VASP 6.6.1 was used to compute the density, mean nearest-neighbour distance and density of states near the Fermi level of 14 crystals of space group I4/mcm with PBEsol. The table collects the results. No calculation went into the mean atomic mass. The formula determines it.

```
crystal  density (g/cm³)  mean atomic mass (u)  mean nearest-neighbour distance (Å)  DOS within 0.2 eV of the Fermi level (states/eV per atom)
RbN3                1.64                  31.9                                1.728                                                       1.52
SrNbO3              5.88                  45.7                                2.148                                                       0.26
CoGe2               8.35                  68.1                                2.481                                                       0.43
Co2Ag               9.06                  75.2                                2.247                                                       0.95
WP2                 9.51                  81.9                                2.336                                                       0.55
GaInSe3             6.03                  84.3                                2.592                                                       0.55
CuRh2              11.26                  89.8                                2.412                                                       1.55
TiSb2               7.69                  97.1                                2.868                                                       0.33
ZnIn2               7.55                  98.3                                2.852                                                       0.40
RuSn2               9.74                 112.8                                2.776                                                       0.66
Ta2Be              14.19                 123.6                                2.509                                                       0.70
CuBi2              11.43                 160.5                                2.933                                                       0.51
WBi2               14.25                 200.6                                2.940                                                       0.65
AuPb2              13.32                 203.8                                3.008                                                       0.39
```

- As a rule, the mean nearest-neighbour distance goes up with the mean atomic mass. It is a tendency, not a law.
- Ta2Be and TiSb2 go against the trend. The mean atomic mass is 123.6 u for Ta2Be and 97.1 u for TiSb2. But the mean nearest-neighbour distance is 2.509 Å for Ta2Be and 2.868 Å for TiSb2, so it is smaller for Ta2Be.
- AuPb2 has the largest mean nearest-neighbour distance in the table, at 3.008 Å. RbN3 has the smallest, at 1.728 Å.